## Volume per atom and density of states near the Fermi level of crystals of space group Cmmm

For 10 crystals of space group Cmmm, the table reports the volume per atom and density of states near the Fermi level, computed at the r2SCAN level in VASP 6.6.1.

| crystal | volume per atom (Å³) | DOS within 0.2 eV of the Fermi level (states/eV per atom) |
|---|---|---|
| Ba3Cu | 53.99 | 1.37 |
| Ta2NbW3 | 16.82 | 0.74 |
| Al2W | 14.97 | 0.58 |
| ZrTiSi2 | 16.31 | 0.53 |
| AgBi3 | 28.60 | 0.52 |
| Hf4CN | 15.72 | 0.41 |
| VWSi4 | 13.05 | 0.30 |
| AlRe2B2 | 10.60 | 0.27 |
| MgCdSn2S4 | 21.79 | 0.12 |
| HfTiSe4 | 24.35 | 0.09 |

Values of the volume per atom lie between 10.60 Å³, for AlRe2B2, and 53.99 Å³, for Ba3Cu. No systematic connection between the volume per atom and the density of states near the Fermi level is apparent in these data.